Calculated band gaps of crystals that contain sodium

The band gaps of 8 crystals that contain sodium were calculated with FLEUR MaX-R8.1 at the WC level and are collected in the table. The crystal structures had been relaxed beforehand with PBEsol. The mean atomic mass column is derived from the formula and is not a result of the runs.

| crystal | structure | mean atomic mass (u) | band gap (eV) |
|---|---|---|---|
| Na4Br3Cl | Pm-3m | 46 | 4.28 |
| Cs2NaYF6 | Fm-3m | 49 | 7.16 |
| CsNaPb2I6 | P4/mmm | 133 | 1.21 |
| CsRbNaYCl6 | F-43m | 54 | 5.06 |
| NaZr2BiO6 | P4/mmm | 51 | 1.87 |
| NaGe3 | Cu3Au type | 60 | 0.00 |
| NaTi2AsC | P4mm | 41 | 0.00 |
| K2NaGaAs2 | Ibam | 53 | 0.90 |

Knowing the mean atomic mass of a crystal here says little about its band gap. As is usual with WC, the calculated band gaps tend to be smaller than measured.